The table lists the ionisation energy, electron affinity and minimum direct gap of 11 films with (10-11) faces, calculated with r2SCAN in VASP 6.6.1. The calculations were carried out on structures relaxed with PBE.

<table>
<tr><th>crystal</th><th>crystal structure</th><th>film</th><th>ionisation energy (eV)</th><th>electron affinity (eV)</th><th>minimum direct gap (eV)</th></tr>
<tr><td>C(10-11)</td><td>P6_3/mmc</td><td>4.8 Å, H-capped</td><td>3.995</td><td>0.5</td><td>3.52</td></tr>
<tr><td>Rb2O(10-11)</td><td>R-3m</td><td>18.2 Å</td><td>1.610</td><td>1.1</td><td>0.53</td></tr>
<tr><td>Lu2O3(10-11)</td><td>P-3m1</td><td>10.9 Å</td><td>1.979</td><td>1.8</td><td>0.21</td></tr>
<tr><td>K3P(10-11)</td><td>P6_3/mmc</td><td>8.9 Å</td><td>2.049</td><td>1.9</td><td>0.19</td></tr>
<tr><td>MgSiO3(10-11)</td><td>R-3</td><td>8.0 Å</td><td>5.772</td><td>2.0</td><td>3.80</td></tr>
<tr><td>Li2HfN2(10-11)</td><td>P-3m1</td><td>10.0 Å</td><td>3.513</td><td>2.0</td><td>1.55</td></tr>
<tr><td>BaCd2As2(10-11)</td><td>P-3m1</td><td>10.6 Å</td><td>3.862</td><td>2.9</td><td>1.00</td></tr>
<tr><td>CaZn2Sb2(10-11)</td><td>P-3m1</td><td>6.9 Å</td><td>4.453</td><td>3.6</td><td>1.09</td></tr>
<tr><td>BaAg2S2(10-11)</td><td>P-3m1</td><td>13.5 Å</td><td>4.967</td><td>3.7</td><td>1.26</td></tr>
<tr><td>NaSbO3(10-11)</td><td>R-3</td><td>9.0 Å</td><td>6.600</td><td>4.3</td><td>2.34</td></tr>
<tr><td>GeO2(10-11)</td><td>P3_221</td><td>10.5 Å</td><td>7.952</td><td>6.6</td><td>1.46</td></tr>
</table>

Crystals with a larger minimum direct gap mostly showed a higher ionisation energy as well. The tendency did not hold for C(10-11) compared with GeO2(10-11): with a larger minimum direct gap (3.52 eV against 1.46 eV), C(10-11) had a lower ionisation energy, 3.995 eV against 7.952 eV. Of the crystals listed, MgSiO3(10-11) had the largest minimum direct gap (3.80 eV) and K3P(10-11) the smallest (0.19 eV).